**Crystals that contain yttrium and their calculated band gap and effective electron mass**

Calculations with LDA in CP2K supply the band gap and effective electron mass of 8 crystals that contain yttrium, and these values make up the table below. Before these calculations, the structures were relaxed with a different method, PBEsol. The mean atomic mass in the table is not a result of the calculations. It follows directly from the chemical formula.

| crystal | band gap (eV) | mean atomic mass (u) | electron mass (mₑ) |
|---|---|---|---|
| YAlInN3 (Imm2) | 1.4 | 45 | 0.17 |
| YCuSe2 (P2_1/c) | 0.8 | 78 | 0.21 |
| YSc4In2N7 (Cm) | 0.7 | 43 | 0.36 |
| Y2Sc2GaInN6 (C2) | 1.1 | 45 | 0.41 |
| YScAl2O6 (P-3m1) | 3.9 | 28 | 0.43 |
| Y3Al2GaIn2N8 (Cm) | 1.2 | 46 | 0.48 |
| YAlO3 (Imma) | 4.3 | 33 | 0.77 |
| LaYSc2O6 (Pmn2_1) | 4.3 | 41 | 1.89 |

The effective electron mass is largest for LaYSc2O6, which reaches 1.89 mₑ, and smallest for YAlInN3, which has 0.17 mₑ. A larger band gap is generally accompanied by a larger effective electron mass in this table. One exception is YAlInN3. Its band gap of 1.4 eV exceeds the 0.7 eV of YSc4In2N7, while its effective electron mass, at 0.17 mₑ, is smaller than that of YSc4In2N7, at 0.36 mₑ. The mean effective electron mass is 1.03 mₑ among the 3 crystals that contain oxygen and 0.33 mₑ among the rest.